## Point defects in crystals that contain germanium compared by density of states near the Fermi level and maximum shift of a host atom

Each row of the table belongs to one of 16 point defects in crystals that contain germanium and gives density of states near the Fermi level and maximum shift of a host atom, calculated with PBEsol in GPAW.

```
crystal     crystal structure                                                defect  DOS within 0.4 eV of the Fermi level (states/eV per atom)  max. shift of a host atom (Å)
Si4Ge2SnC3               P3m1            Ge vacancy (3-fold site), cell of 29 atoms                                                      0.150                            0.5
Si4GeC3                 P-43m                    C-on-Ge antisite, cell of 32 atoms                                                      0.077                            0.3
Si7Ge                      R3     Ge-on-Si antisite (site 2 of 3), cell of 32 atoms                                                      0.144                            0.1
SiGe2C                    R3m                    Si-on-C antisite, cell of 28 atoms                                                      0.159                            0.4
Ge                    diamond                      F interstitial, cell of 33 atoms                                                      0.112                            0.0
Li2CdGe               Heusler                          Cd vacancy, cell of 31 atoms                                                      0.325                            0.2
SiGe2Sn                  P3m1  Ge vacancy (next to 3 Ge and 1 Sn), cell of 31 atoms                                                      0.218                            0.7
GeP3                     R-3m                          Ge vacancy, cell of 31 atoms                                                      0.214                            0.1
SnGeSiC                  P3m1                   Sn-on-Si antisite, cell of 36 atoms                                                      0.110                            0.2
Si14GeC                  P3m1           Si vacancy (site 6 of 14), cell of 47 atoms                                                      0.142                            0.3
Si4GeC                   Imm2      C-on-Si antisite (next to 1 C), cell of 30 atoms                                                      0.053                            0.3
HfGe2                    Cmcm                      B interstitial, cell of 31 atoms                                                      0.295                            0.3
Si2GeC                     Cm            Si vacancy (site 1 of 6), cell of 35 atoms                                                      0.146                            1.0
Ge3C                     P3m1                      H interstitial, cell of 37 atoms                                                      0.208                            0.6
CoNiGe4                  R-3m                   Ge-on-Co antisite, cell of 24 atoms                                                      0.373                            0.2
Ge3Sn                    P3m1     Sn-on-Ge antisite (site 2 of 6), cell of 32 atoms                                                      0.174                            0.1
```

Here, knowing the maximum shift of a host atom of a crystal says little about its density of states near the Fermi level. The density of states near the Fermi level is highest for the Ge-on-Co antisite in CoNiGe4 (0.373 states/eV per atom) and lowest for the C-on-Si antisite in Si4GeC (0.053 states/eV per atom).